Table of density of states near the Fermi level, mean nearest-neighbour distance and Fermi velocity for elemental crystals

The 14 elemental crystals in the table are listed with their density of states near the Fermi level, mean nearest-neighbour distance and Fermi velocity. These were obtained from calculations with PBE+D3(BJ) in VASP.

| crystal | structure | DOS within 0.2 eV of the Fermi level (states/eV per atom) | mean nearest-neighbour distance (Å) | mean Fermi velocity (×10⁵ m/s) |
|---|---|---|---|---|
| S | Pm-3m | 0.45 | 2.544 | 14.887 |
| As | Pm-3m | 0.42 | 2.692 | 15.979 |
| Se | Pm-3m | 0.48 | 2.793 | 16.349 |
| Ag | bcc | 0.28 | 2.805 | 13.781 |
| Al | P6_3/mmc | 0.39 | 2.811 | 12.972 |
| Ag | fcc | 0.26 | 2.878 | 14.192 |
| Cd | hcp | 0.30 | 3.041 | 11.655 |
| Te | Pm-3m | 0.54 | 3.154 | 16.190 |
| Sn | I4/mmm | 0.53 | 3.267 | 15.442 |
| In | I4/mmm | 0.45 | 3.300 | 14.911 |
| Sn | fcc | 0.53 | 3.359 | 15.028 |
| Bi | hcp | 0.62 | 3.435 | 11.533 |
| Tl | fcc | 0.60 | 3.461 | 10.625 |
| K | bcc | 0.73 | 4.471 | 8.383 |

In most cases, a crystal whose density of states near the Fermi level is higher also has a larger mean nearest-neighbour distance. Compare S with Ag (fcc): the density of states near the Fermi level is 0.45 states/eV per atom and 0.26 states/eV per atom, so S has the higher density of states near the Fermi level. The mean nearest-neighbour distance of S (2.544 Å) is nevertheless smaller than that of Ag (fcc) (2.878 Å). Likewise, Se has a higher density of states near the Fermi level than Cd (0.48 states/eV per atom vs. 0.30 states/eV per atom) and nevertheless a smaller mean nearest-neighbour distance (2.793 Å vs. 3.041 Å). The largest mean nearest-neighbour distance belongs to K (4.471 Å), the smallest mean nearest-neighbour distance to S (2.544 Å).